**Carbon-doped crystals that contain nitrogen: maximum gap near the Fermi level and distance to the site's neighbours**

What follows is a table of maximum gap near the Fermi level and distance to the site's neighbours for 10 carbon-doped crystals that contain nitrogen, computed with PBEsol in VASP 6.6.1.

| crystal | crystal structure | defect | max. gap near the Fermi level (eV) | mean distance to neighbours (Å) |
|---|---|---|---|---|
| Al3P2N | C222 | C-doped, cell of 24 atoms | 0.231 | 1.97 |
| Sc4InN5 | R-3m | C-doped, cell of 30 atoms | 0.285 | 2.27 |
| ScIn3N4 | P-43m | C-doped, cell of 32 atoms | 0.396 | 2.19 |
| BaSrBrN | R3m | C-doped, cell of 28 atoms | 0.605 | 2.78 |
| Sc2InN3 | Immm | C-doped, +2.4% biaxial strain in the (001) plane, cell of 30 atoms | 0.936 | 2.30 |
| GaAlN2 | Pm | C-doped, cell of 24 atoms | 1.278 | 2.08 |
| P3N5 | Imm2 | C-doped, cell of 32 atoms | 1.796 | 1.68 |
| Al2GaN3 | Cmc2_1 | C-doped, cell of 36 atoms | 2.759 | 1.96 |
| Si5GeN8 | Pm | C-doped, cell of 28 atoms | 2.920 | 1.81 |
| AlB5N6 | R3 | C-doped, cell of 48 atoms | 4.057 | 1.58 |

- For C-doped AlB5N6 the distance to the site's neighbours is 1.58 Å, the smallest in the set, whereas C-doped BaSrBrN reaches 2.78 Å, the largest.
- Crystals with a larger maximum gap near the Fermi level mostly have a smaller distance to the site's neighbours, though not in every case.
- An exception shows up with C-doped Sc2InN3, whose maximum gap near the Fermi level of 0.936 eV is larger than that of C-doped Al3P2N (0.231 eV). Its distance to the site's neighbours, 2.30 Å, is nonetheless larger than the 1.97 Å of C-doped Al3P2N.
- There is also a mismatch between C-doped BaSrBrN and C-doped Sc4InN5. With 0.605 eV, C-doped BaSrBrN has a larger maximum gap near the Fermi level than C-doped Sc4InN5 at 0.285 eV, and still the distance to the site's neighbours of C-doped BaSrBrN, 2.78 Å, is larger than the 2.27 Å found for C-doped Sc4InN5.